### Work function and density of states near the Fermi level of films that contain iridium: calculated values

Using the unnamed code and HSE06, we determined the work function and density of states near the Fermi level of 10 films that contain iridium. The table summarizes these results. The calculations were carried out on structures relaxed with r2SCAN.

| crystal | crystal structure | film | work function (eV) | DOS within 0.2 eV of the Fermi level (states/eV per atom) |
|---|---|---|---|---|
| Al4CoIr2(0001) | R-3m | 6.6 Å | 4.36 | 0.5 |
| Ir3W(10-10) | P6_3/mmc | 9.5 Å | 5.13 | 0.4 |
| Al6Cu3Ir(11-20) | P3m1 | 4.1 Å | 4.66 | 0.4 |
| ZnGaCuIr(100) | I-4m2 | 7.6 Å | 4.40 | 0.3 |
| BaIrGe(100) | P4/nmm | 10.5 Å | 2.53 | 0.5 |
| In2Ir(110) | antifluorite | 4.5 Å | 4.24 | 0.5 |
| Ti3In3Ir2(10-10) | P-62m | 6.3 Å | 4.34 | 0.5 |
| VIr3(311) | Cu3Au type | 5.7 Å | 4.73 | 0.8 |
| Ba2IrO4(100) | I4/mmm | 8.0 Å | 3.49 | 0.2 |
| NiIrSn4(101) | P4/mmm | 14.5 Å | 4.33 | 0.3 |

The work function ranged from 2.53 eV for BaIrGe(100) to 5.13 eV for Ir3W(10-10). Within this set of crystals, the density of states near the Fermi level showed no clear dependence on the work function. The density of states near the Fermi level of Al6Cu3Ir(11-20) (0.4 states/eV per atom) and that of VIr3(311) (0.8 states/eV per atom) differed clearly, although their work function was nearly the same, at 4.66 eV and 4.73 eV.